Table of bulk modulus and Fermi velocity: crystals of three elements

For 6 crystals of three elements, the table shows bulk modulus and Fermi velocity. These are results of HSEsol calculations run in the unnamed plane-wave code.

```
crystal,structure,bulk modulus (GPa),mean Fermi velocity (×10⁵ m/s)
InAuSn,half-Heusler,79.30,12.77
NiPd2Sn,P4/mmm,188.28,2.62
InCuSn,half-Heusler,72.78,13.15
MgScCu2,Heusler,84.94,6.13
InNiSn,half-Heusler,105.32,12.68
CuPd2Sn,P4/mmm,167.33,8.38
```

Of the crystals listed, InCuSn has the highest Fermi velocity (13.15 ×10⁵ m/s). The lowest belongs to NiPd2Sn (2.62 ×10⁵ m/s). A higher Fermi velocity tends to go with a lower bulk modulus, though not in every case. Not every pair follows the tendency. InNiSn has a higher Fermi velocity than MgScCu2 (12.68 ×10⁵ m/s and 6.13 ×10⁵ m/s), but its bulk modulus is higher (105.32 GPa and 84.94 GPa).